This table holds calculated values of the effective hole mass, band gap and volume per atom for 8 crystals that contain phosphorus, obtained with PBE in VASP. We take the mean atomic mass directly from the formula rather than from the calculations.

```
crystal              hole mass (mₑ)  mean atomic mass (u)  band gap (eV)  volume per atom (Å³)
SiPN3 (Amm2)                   0.74                    20           1.29                 11.02
Al5GaP6 (Cm)                   0.41                    33           1.85                 20.87
Ga3AsP2 (P3m1)                 0.15                    58           0.94                 21.77
Al2GaAs2P (Imm2)               0.22                    51           1.48                 22.65
Al3GaAs3P (Cm)                 0.22                    51           1.39                 22.88
Al6As5P (P3m1)                 0.30                    47           1.63                 23.07
Al4In3As2P5 (Cm)               0.39                    54           1.14                 23.78
Al2In2SbAsP2 (Pmm2)            0.13                    68           0.53                 26.34
```

The band gap ranges from 0.53 eV for Al2In2SbAsP2 to 1.85 eV for Al5GaP6. On the whole, the mean atomic mass falls as the band gap rises, with some exceptions. An exception is Al2GaAs2P: its band gap of 1.48 eV is larger than that of SiPN3 (1.29 eV), while its mean atomic mass of 51 u is higher than that of SiPN3 (20 u). As is usual for PBE, the calculated band gaps fall short of measured ones. Volumes from PBE tend to exceed measured ones a little, which makes the densities slightly too low.